In the unnamed code, we ran r2SCAN+D3(BJ)-ATM calculations on 17 crystals of three elements. The table holds the resulting density, mean nearest-neighbour distance and minimum direct gap. The mean atomic mass in the table is not a result of the calculations. It follows directly from the chemical formula.

```
crystal   structure  density (g/cm³)  mean atomic mass (u)  mean nearest-neighbour distance (Å)  minimum direct gap (eV)
CaCdBr4        P2/m             4.24                 78.68                                2.815                     3.68
LaLuSe3        Pnma             6.74                110.16                                2.800                     2.19
TaBiBr8        P2/m             5.26                102.92                                2.577                     0.79
Ga3SbAs2      I-4m2             5.45                 80.13                                2.493                     0.53
InAuF4         Cmmm             6.39                 64.63                                2.129                     0.31
ScAuF4         Cmmm             5.43                 52.99                                2.075                     1.37
KNbO3           R3m             4.63                 36.00                                2.066                     3.60
MgSnO3          R-3             5.66                 38.20                                2.034                     3.78
GaAuF4         Cmmm             6.47                 57.11                                1.970                     0.83
Hf3Ge3N8       Imm2             8.62                 61.82                                1.960                     1.49
MgZnO2       Pmc2_1             4.31                 30.42                                1.959                     2.69
GaCuO2         R-3m             6.34                 41.32                                1.882                     2.23
ZrTi3O8          Cm             4.00                 30.23                                1.871                     3.44
SiGe5N8          Pm             5.01                 35.95                                1.800                     3.13
H2C3S2       P2_1/c             1.77                 14.60                                1.307                     1.43
TeH6C8         P2_1             2.13                 15.32                                1.224                     2.21
H10C15O2        P-1             1.46                  8.23                                1.148                     1.91
```

Of all crystals in the table, Hf3Ge3N8 has the highest density (8.62 g/cm³), and H10C15O2 has the lowest density (1.46 g/cm³). On the whole, the density rises with the mean atomic mass: where the mean atomic mass is higher, the density is mostly higher too. One exception is CaCdBr4, whose mean atomic mass of 78.68 u is higher than the 38.20 u of MgSnO3, whilst its density, 4.24 g/cm³, is lower than 5.66 g/cm³. Density is the mean atomic mass divided by the volume per atom. The atoms of CaCdBr4 are heavier, but its volume per atom is 30.812 Å³, compared with 11.203 Å³ for MgSnO3. This larger volume outweighs the heavier mass, so CaCdBr4 is the less dense of the two.